The table lists the change in volume per atom and distance to the site's neighbours of 8 point defects in crystals that contain tellurium, as calculated with PET-OMAD-S in UPET.

| crystal | crystal structure | defect | change in volume (%) | mean distance to neighbours (Å) |
|---|---|---|---|---|
| SnPbTe2 | Pmma | 12.5% In | -0.7 | 3.20 |
| FeTe2 | Pnnm | 12.5% Co | 0.2 | 2.56 |
| Sn3Pb3Te4Se2 | C2/m | 16.7% In | -0.5 | 3.07 |
| Sn4Pb2Te3Se3 | P2/m | In-doped, cell of 24 atoms | -0.5 | 3.02 |
| K4TeSe | R-3m | 25% I | 3.7 | 3.64 |
| ZnGaInTe4 | I-4 | Ag-doped, cell of 35 atoms | 0.1 | 2.76 |
| InTe | I4/mcm | 25% Zn | -9.4 | 2.68 |
| Ge2TeS | Cm | Cl-doped, −2% biaxial strain in the (100) plane, cell of 36 atoms | 0.3 | 2.76 |

The change in volume per atom ranges from -9.4 % for InTe with 25% Zn to 3.7 % for K4TeSe with 25% I. In the present data, the change in volume per atom and the distance to the site's neighbours are not related in any evident way.